## Table of lattice parameter c and volume per atom for crystals with the rutile structure

The table below lists the lattice parameter c and volume per atom of 11 crystals with the rutile structure, calculated with OFR2 in VASP 6.6.1.

| crystal | c (Å) | volume per atom (Å³) |
|---|---|---|
| Li2O | 3.0649 | 9.4 |
| GeO2 | 2.8875 | 9.4 |
| RuO2 | 3.1060 | 10.4 |
| IrO2 | 3.1751 | 10.7 |
| SnO2 | 3.2153 | 12.2 |
| Na2O | 3.6136 | 16.1 |
| VS2 | 3.1709 | 17.0 |
| RuS2 | 3.6393 | 17.2 |
| RuSe2 | 3.8240 | 20.0 |
| K2O | 4.1808 | 25.2 |
| Rb2O | 4.3627 | 29.7 |

In the series RuO2 10.4 Å³, RuS2 17.2 Å³, RuSe2 20.0 Å³, one element moves down a group of the periodic table, and the volume per atom rises at each step. The lattice parameter c and the volume per atom tend to rise together: where the lattice parameter c is larger, the volume per atom is usually larger too. Compare SnO2 and VS2: the lattice parameter c is 3.2153 Å for SnO2 and 3.1709 Å for VS2, so SnO2 has the larger lattice parameter c. Its volume per atom, however, is smaller: 12.2 Å³ against 17.0 Å³.